# Survey of Debye temperature, Fermi velocity and band gap across crystals of space group P-3m1

The Debye temperature, Fermi velocity and band gap tabulated here were calculated for 6 crystals of space group P-3m1. The calculations used PBE and were run in SIESTA.

| crystal | elastic Debye temperature (K) | mean Fermi velocity (×10⁵ m/s) | band gap (eV) |
|---|---|---|---|
| ScTaS2 | 442.0 | 3.21 | 0.00 |
| Ta2Mo | 267.4 | 4.54 | 0.00 |
| TaMoC2 | 610.6 | 3.85 | 0.00 |
| ZnPtGe2 | 214.6 | 7.64 | 0.00 |
| TaNbC2 | 578.1 | 4.31 | 0.00 |
| Al3Cu | 405.0 | 10.06 | 0.00 |

As a rule, though not without exceptions, the crystals with a higher Fermi velocity are those with a lower Debye temperature. An exception is TaMoC2 compared with ScTaS2: although the Fermi velocity of TaMoC2 is higher (3.85 ×10⁵ m/s against 3.21 ×10⁵ m/s), its Debye temperature is higher (610.6 K against 442.0 K). Of the crystals listed, TaMoC2 has the highest Debye temperature, at 610.6 K, and ZnPtGe2 the lowest Debye temperature, at 214.6 K.